## Table of Drude plasma energy and mean nearest-neighbour distance for crystals of space group Pm-3m that contain oxygen

12 crystals of space group Pm-3m that contain oxygen. Columns: Drude plasma energy and mean nearest-neighbour distance. Values calculated with r2SCAN, run in the unnamed plane-wave code.

```json
[
  {"crystal": "Hf4O", "Drude plasma energy (eV)": 4.576, "mean nearest-neighbour distance (Å)": 2.43},
  {"crystal": "Y3GaO", "Drude plasma energy (eV)": 4.004, "mean nearest-neighbour distance (Å)": 2.54},
  {"crystal": "La3ZrO", "Drude plasma energy (eV)": 3.800, "mean nearest-neighbour distance (Å)": 2.76},
  {"crystal": "Ti4O", "Drude plasma energy (eV)": 3.958, "mean nearest-neighbour distance (Å)": 2.25},
  {"crystal": "Sc3InO", "Drude plasma energy (eV)": 3.440, "mean nearest-neighbour distance (Å)": 2.40},
  {"crystal": "Sr3ZnO", "Drude plasma energy (eV)": 3.112, "mean nearest-neighbour distance (Å)": 2.79},
  {"crystal": "Ba3GaO", "Drude plasma energy (eV)": 3.249, "mean nearest-neighbour distance (Å)": 2.94},
  {"crystal": "Sr3GaO", "Drude plasma energy (eV)": 2.978, "mean nearest-neighbour distance (Å)": 2.77},
  {"crystal": "Zr4O", "Drude plasma energy (eV)": 4.742, "mean nearest-neighbour distance (Å)": 2.46},
  {"crystal": "Ca3GaO", "Drude plasma energy (eV)": 3.755, "mean nearest-neighbour distance (Å)": 2.58},
  {"crystal": "Y4O", "Drude plasma energy (eV)": 3.856, "mean nearest-neighbour distance (Å)": 2.69},
  {"crystal": "Sr3MgO", "Drude plasma energy (eV)": 3.112, "mean nearest-neighbour distance (Å)": 2.87}
]
```

Range of mean nearest-neighbour distance: from 2.25 Å for Ti4O to 2.94 Å for Ba3GaO. Crystals with a higher Drude plasma energy mostly have a smaller mean nearest-neighbour distance. Y3GaO and Sc3InO go against the trend. Drude plasma energy: 4.004 eV and 3.440 eV. Mean nearest-neighbour distance: 2.54 Å and 2.40 Å, so the mean nearest-neighbour distance of Y3GaO is larger. Ca3GaO 2.58 Å, Sr3GaO 2.77 Å, Ba3GaO 2.94 Å. Mean nearest-neighbour distance increases with each step down the group.